Calculated mean nearest-neighbour distance, work function, density of states near the Fermi level and surface energy of films that contain germanium

The following values of mean nearest-neighbour distance, work function, density of states near the Fermi level and surface energy were calculated for 13 films that contain germanium with PBEsol, using the unnamed code.

```
crystal          crystal structure    film  mean nearest-neighbour distance (Å)  work function (eV)  DOS within 0.2 eV of the Fermi level (states/eV per atom)  surface energy (J/m²)
Si6GeC(11-20)                  R3m   9.2 Å                                2.171                4.92                                                       0.28                   1.26
Si3Ge4C(11-20)                 R3m   9.4 Å                                2.215                4.66                                                       0.25                   0.70
CoNiSiGe(010)               Pmc2_1  17.3 Å                                2.265                4.45                                                       0.37                   2.40
NiPdSiGe(100)               Pmn2_1   6.9 Å                                2.319                4.63                                                       0.43                   1.63
CoCuGe2(100)                Pmn2_1   8.7 Å                                2.323                4.66                                                       0.59                   1.58
PdPtSiGe(001)               P2_1/m  18.2 Å                                2.435                4.57                                                       0.28                   1.22
RhGe(001)                    P2_13   7.3 Å                                2.473                4.63                                                       0.63                   1.35
VMo4Si2Ge(101)              I4/mcm   4.3 Å                                2.474                4.48                                                       0.61                   2.27
Y2Ni2Ge(100)                  Immm   4.1 Å                                2.475                3.37                                                       0.79                   1.46
Cu2GeTe3(010)                 Imm2  12.6 Å                                2.509                4.60                                                       0.18                   0.38
BaSrRh4Ge4(010)               C2/m   8.4 Å                                2.554                3.90                                                       0.54                   1.33
Sc5GeTe4(100)                 I4/m   9.1 Å                                2.728                3.39                                                       0.63                   0.87
SrAlGe(11-20)                P-6m2   8.6 Å                                2.751                3.83                                                       0.54                   0.93
```

In most cases, a larger work function goes with a smaller mean nearest-neighbour distance. RhGe(001) and CoNiSiGe(010) run against this tendency: RhGe(001) has the larger work function (4.63 eV against 4.45 eV), yet its mean nearest-neighbour distance is larger (2.473 Å against 2.265 Å). At 2.751 Å, the mean nearest-neighbour distance of SrAlGe(11-20) is the largest in the set. That of Si6GeC(11-20), 2.171 Å, is the smallest.